Calculated mean nearest-neighbour distance and density for crystals of three elements

I calculated the mean nearest-neighbour distance and density of 10 crystals of three elements with PET-OMAD-S, using UPET 0.3.1, and the table lists the results. Mean atomic masses are taken from the formula of each crystal. They are not calculated results.

| crystal | mean atomic mass (u) | mean nearest-neighbour distance (Å) | density (g/cm³) |
|---|---|---|---|
| Mg3HgO4 (Cmmm) | 42.19 | 2.138 | 6.5 |
| ScHf2N3 (Immm) | 73.99 | 2.235 | 10.9 |
| MgPbO2 (P4/nmm) | 65.88 | 2.159 | 6.1 |
| MgZnF4 (Cmmm) | 27.61 | 2.003 | 4.1 |
| RuMo7N8 (P-3m1) | 55.30 | 2.139 | 9.4 |
| Sr4S3O (Pm-3m) | 57.83 | 2.907 | 3.9 |
| Sc2PbTe4 (Pnma) | 115.36 | 2.921 | 6.5 |
| LaYAl4 (F-43m) | 55.96 | 2.961 | 4.5 |
| CaBe2Sb2 (P-3m1) | 60.32 | 2.613 | 4.7 |
| Si5GeC2 (Pmm2) | 29.63 | 2.088 | 3.3 |

I find the largest mean nearest-neighbour distance for LaYAl4 and the smallest for MgZnF4, at 2.961 Å and 2.003 Å respectively. A higher mean atomic mass mostly goes with a larger mean nearest-neighbour distance in this table. The mean nearest-neighbour distance of ScHf2N3 is smaller than that of LaYAl4 (2.235 Å against 2.961 Å), even though ScHf2N3 has the higher mean atomic mass (73.99 u against 55.96 u). A near match in mean atomic mass (55.30 u for RuMo7N8, 55.96 u for LaYAl4) does not bring a match in mean nearest-neighbour distance, which is 2.139 Å and 2.961 Å respectively.